**Calculated values of minimum direct gaps for crystals that contain oxygen**

The table lists 9 crystals that contain oxygen together with their minimum direct gaps, calculated with PBEsol in GPAW. Before these calculations, the structures were relaxed with PBE. Mean atomic masses are included for reference. They are fixed by the formula and are not calculated quantities.

| crystal | structure | minimum direct gap (eV) | mean atomic mass (u) |
|---|---|---|---|
| HfPbO3 | I4/m | 2.34 | 86.7 |
| ZrHfPb2O6 | I4/m | 2.20 | 78.0 |
| Ba2SrHf3O9 | P-3m1 | 3.73 | 69.4 |
| LuNbO4 | Cmmm | 2.29 | 55.3 |
| La2Al3BiO9 | Cmmm | 3.34 | 47.4 |
| SrHfAl2O6 | Imm2 | 4.00 | 41.6 |
| ZrO2 | Pca2_1 | 3.90 | 41.1 |
| ScZn4InO7 | P6_3/mmc | 1.13 | 41.0 |
| ZrSiO4 | P-4m2 | 2.35 | 30.6 |

The minimum direct gap ranges from 1.13 eV for ScZn4InO7 to 4.00 eV for SrHfAl2O6. No systematic dependence of the minimum direct gap on the mean atomic mass can be discerned among the crystals listed. The mean atomic mass hardly distinguishes ZrO2 from ScZn4InO7 (41.1 u against 41.0 u). The minimum direct gap, however, is 3.90 eV for ZrO2 and 1.13 eV for ScZn4InO7.